# Calculated lattice parameter c and volume per atom of crystals of space group Pm that contain nitrogen

ABINIT was used with PBE to calculate the lattice parameter c and volume per atom of the 11 crystals of space group Pm that contain nitrogen tabulated below.

| crystal | c (Å) | volume per atom (Å³) |
|---|---|---|
| Ga2In2AsN3 | 6.286 | 16.50 |
| Al3InP2N2 | 6.244 | 16.29 |
| Al3GaP2N2 | 6.105 | 15.23 |
| GaIn3N4 | 6.069 | 14.97 |
| AlIn3N4 | 6.026 | 14.59 |
| Al2GaBP2N2 | 5.919 | 13.53 |
| AlGaIn2N4 | 5.917 | 13.44 |
| Al3BP2N2 | 5.905 | 13.31 |
| Sc3GaN4 | 6.354 | 13.04 |
| Al2GaInN4 | 5.689 | 12.17 |
| Ga3AlN4 | 5.537 | 11.50 |

At 6.354 Å, the lattice parameter c of Sc3GaN4 is the largest in the table, whereas that of Ga3AlN4, at 5.537 Å, is the smallest. In most cases, the entries with a larger lattice parameter c are also those with a larger volume per atom. Sc3GaN4 and GaIn3N4 go against this tendency. The lattice parameter c of Sc3GaN4 is larger (6.354 Å compared with 6.069 Å), but its volume per atom, at 13.04 Å³, is smaller than the 14.97 Å³ of GaIn3N4. Splitting the table, the 8 crystals that contain aluminium average 5.918 Å in lattice parameter c, and the remainder 6.236 Å. With PBE, volumes generally come out slightly above measured values, and densities slightly below.